Crystals of space group P-3m1: elastic constant C11, elastic constant C12 and c-axis lattice thermal conductivity at 300 K

Listed below are 7 crystals of space group P-3m1 together with their elastic constant C11, elastic constant C12 and c-axis lattice thermal conductivity at 300 K, as obtained from calculations with PET-OMat-S in UPET.

```
crystal     C11 (GPa)  C12 (GPa)  c-axis lattice thermal conductivity at 300 K (W/(m K))
CaMg2Sb2        76.49         29                                                       4
BaCaLi2Sb2      71.98         14                                                       2
CaMg2P2        115.47         38                                                       6
BaCaLi2Bi2      64.78         12                                                       2
NaLi2LaP2      116.43         26                                                       1
SrMg2Bi2        58.91         18                                                       3
CaMg2As2        99.44         32                                                       5
```

- The highest c-axis lattice thermal conductivity at 300 K in the table belongs to CaMg2P2 (6 W/(m K)), whereas the lowest c-axis lattice thermal conductivity at 300 K is found for NaLi2LaP2 (1 W/(m K)).
- The c-axis lattice thermal conductivity at 300 K and the elastic constant C12 show a broad tendency to go together. Crystals with a higher c-axis lattice thermal conductivity at 300 K mostly also have a higher elastic constant C12.
- A counterexample is provided by BaCaLi2Sb2 and NaLi2LaP2. The former has the higher c-axis lattice thermal conductivity at 300 K, 2 W/(m K) as opposed to 1 W/(m K), but the lower elastic constant C12, 14 GPa as opposed to 26 GPa.
- The sequence CaMg2P2 6 W/(m K), CaMg2As2 5 W/(m K), CaMg2Sb2 4 W/(m K) follows one element down its group while the other elements stay the same. Over this sequence the c-axis lattice thermal conductivity at 300 K goes down at each step.
- The 4 crystals that contain magnesium have a mean c-axis lattice thermal conductivity at 300 K of 4 W/(m K), compared with 2 W/(m K) for the remaining ones.

It should be kept in mind that not every crystal considered here is known to be synthesisable. Some exist only as calculated structures.